### Net spin moment per atom and degree of spin polarisation near the Fermi level of crystals that contain chromium from calculation

I ran TPSS calculations in VASP 6.6.1 for 10 crystals that contain chromium, and the table gives the net spin moment per atom and degree of spin polarisation near the Fermi level that came out of them. All structures come from an earlier relaxation with PBEsol. The mean atomic mass is given by the formula and does not depend on the calculations.

\begin{tabular}{lrrr}
\hline
crystal & net moment per atom (μB) & mean atomic mass (u) & degree of spin polarisation (\%) \\
\hline
Cr4CN3 (Cmmm) & 0.9 & 33 & 46.6 \\
CrSb2 (Pnnm) & 0.7 & 99 & 89.1 \\
CaCr2AsP (I4mm) & 0.6 & 50 & 23.2 \\
CrAl2FeGe2 (P-4m2) & 0.5 & 51 & 28.5 \\
ZrHf2Cr2N5 (R3m) & 0.5 & 62 & 35.9 \\
Ta2CrC3 (Immm) & 0.4 & 75 & 0.7 \\
CrRhS2O2 (Cmmm) & 0.3 & 42 & 56.6 \\
Ta2CrN3 (P-6) & 0.2 & 76 & 67.0 \\
MnCrP8 (C2) & 0.1 & 35 & 55.6 \\
Nb2CrFe (P4/mmm) & 0.1 & 73 & 20.9 \\
\hline
\end{tabular}

In this table I see no clear relation between the net spin moment per atom and the degree of spin polarisation near the Fermi level. The degree of spin polarisation near the Fermi level ranges from 0.7 % for Ta2CrC3 to 89.1 % for CrSb2.